Calculated c-axis lattice thermal conductivity at 300 K and Poisson's ratio of crystals of space group P3m1 that contain antimony

Listed below are 13 crystals of space group P3m1 that contain antimony with their c-axis lattice thermal conductivity at 300 K and Poisson's ratio, as obtained from PET-OMAD-S calculations in UPET.

```
crystal      c-axis lattice thermal conductivity at 300 K (W/(m K))  Poisson's ratio
In6SbAs4P                                                       5.3            0.334
In6Sb2AsP3                                                      4.5            0.311
AlIn3Sb4                                                        6.0            0.291
Al6Sb2AsP3                                                     10.6            0.290
Al6SbAs4P                                                      14.2            0.289
Al2Ga4Sb3P3                                                     7.4            0.287
GaB2Sb3                                                        15.4            0.282
AlIn2Sb3                                                        8.0            0.279
AlGaSbAs                                                       10.0            0.276
Al3Sb2As                                                       24.1            0.274
GaAlSb2                                                        24.8            0.271
Ga6Sb2AsP3                                                      9.2            0.270
InBSbP                                                         17.8            0.258
```

In general, a higher Poisson's ratio goes with a lower c-axis lattice thermal conductivity at 300 K in this table, although the relation does not hold for every pair. Against this tendency, the c-axis lattice thermal conductivity at 300 K of GaB2Sb3 (15.4 W/(m K)) is higher than that of Ga6Sb2AsP3 (9.2 W/(m K)), even though the Poisson's ratio of GaB2Sb3 (0.282) is higher than that of Ga6Sb2AsP3 (0.270).

An additional exception is observed when Al6Sb2AsP3 is compared with AlIn2Sb3. The Poisson's ratio of Al6Sb2AsP3 is higher (0.290 against 0.279), whereas its c-axis lattice thermal conductivity at 300 K (10.6 W/(m K)) is higher than that of AlIn2Sb3 (8.0 W/(m K)). The Poisson's ratio of AlIn3Sb4 is 0.291 and that of Al6SbAs4P is 0.289, so the two are close in this respect. Their c-axis lattice thermal conductivity at 300 K, however, is 6.0 W/(m K) and 14.2 W/(m K) respectively. For the series Al6Sb2AsP3 0.290, Ga6Sb2AsP3 0.270, In6Sb2AsP3 0.311, where only one element changes down its group, the Poisson's ratio is not found to vary monotonically. Among the listed crystals, the Poisson's ratio of In6SbAs4P is highest and that of InBSbP is lowest, with 0.334 and 0.258 respectively.